Here we collect calculated values of the gap between filled and empty levels and substitution energy for 11 cadmium-doped crystals. Every value comes from r2SCAN calculations run in the unnamed plane-wave code.

```
crystal      crystal structure                                                               defect  gap between filled and empty levels (eV)  substitution energy (eV)
Al2GaP3                   P3m1                                           Cd-doped, cell of 24 atoms                                       0.0                       1.7
MgSe               zinc blende                                           Cd-doped, cell of 54 atoms                                       3.2                       1.4
ZnGeO3                     R3c                                           Cd-doped, cell of 40 atoms                                       2.3                       1.1
AlAgSe2             I2_12_12_1  Cd-doped, −1.5% biaxial strain in the (100) plane, cell of 32 atoms                                       0.0                       0.8
GaInHgTe4                  I-4                                           Cd-doped, cell of 35 atoms                                       0.0                       0.8
ZnCu2SiS4               Pmn2_1                                           Cd-doped, cell of 32 atoms                                       1.7                       0.4
CuInS2                   P-4m2                                           Cd-doped, cell of 32 atoms                                       0.0                       0.3
GaInCuAgSe4                I-4                                           Cd-doped, cell of 32 atoms                                       0.0                       0.2
Zn3Hg2Se5                  R3m                                           Cd-doped, cell of 30 atoms                                       0.2                       0.1
ZnInAsSe                   R3m                                           Cd-doped, cell of 28 atoms                                       0.6                       0.0
ZnHg2Te3                    C2                                           Cd-doped, cell of 24 atoms                                       0.8                      -0.5
```

Sorting the crystals by gap between filled and empty levels does not bring any clear order to the substitution energy. Averaged over the 3 crystals that contain gallium, the gap between filled and empty levels is 0.0 eV. For the remaining crystals it is 1.1 eV. Here the defects carry no charge, and the energies assume that atoms are exchanged with the pure elements.